Given: the band gap and effective hole mass of 6 crystals that contain arsenic, as calculated with revTPSS in VASP. The structures had been relaxed beforehand with a different method, PBEsol. The mean atomic mass follows directly from the formula and is not a calculated value.

```
crystal              band gap (eV)  mean atomic mass (u)  hole mass (mₑ)
SiAs2O7 (P6_3/m)             3.400                    29           2.901
Al2AsP (P-4m2)               1.439                    40           0.311
AlGa2AsP2 (I-4m2)            1.419                    51           0.227
Al2Ga2B3As7 (I-4m2)          0.630                    54           0.200
Al5SbAs4 (R3m)               0.580                    56           0.286
Ga2AsP (P-4m2)               1.290                    61           0.163
```

Where the band gap is larger, the mean atomic mass tends to be lower. Ga2AsP breaks this tendency: its band gap is larger than that of Al2Ga2B3As7 (1.290 eV against 0.630 eV), yet its mean atomic mass is higher (61 u against 54 u).